Below are 11 crystals that contain gallium. We calculated their formation energy and effective hole mass with PBEsol, using ABINIT. The mean atomic mass does not come from the calculations. You can get it from the formula alone.

```
crystal      structure  formation energy (eV/atom)  hole mass (mₑ)  mean atomic mass (u)
YAl2Ga2InN6         P1                       -0.97             1.3                  40.1
AlGaIn6P8           Pm                       -0.25             0.2                  64.6
GaAl3N4             Pm                       -1.29             0.7                  25.8
Al3GaO6             Cm                       -2.69             0.8                  24.7
Al2GaAs2P         P3m1                       -0.44             0.2                  50.8
AlGa2N3         P6_3mc                       -0.92             0.6                  34.7
GaAlP2              Cm                       -0.49             0.3                  39.7
Ga2In2AsP3          Pm                       -0.26             0.1                  67.1
AlGaO3              Cm                       -2.49             3.8                  28.9
GaAlP2            P3m1                       -0.48             0.3                  39.7
Al2GaP2N            Cm                       -0.62             0.5                  33.3
```

Compare the effective hole mass and formation energy columns. Mostly, where the effective hole mass is larger, the formation energy is lower. Take YAl2Ga2InN6 and GaAl3N4. The effective hole mass of YAl2Ga2InN6 is larger (1.3 mₑ vs. 0.7 mₑ), but its formation energy is higher (-0.97 eV/atom vs. -1.29 eV/atom). This goes against the trend.

Of the crystals listed, 6 contain phosphorus. Their effective hole mass averages 0.3 mₑ, against 1.4 mₑ for the others. AlGaO3 has the largest effective hole mass in the table, with 3.8 mₑ. Ga2In2AsP3 has the smallest effective hole mass, with 0.1 mₑ.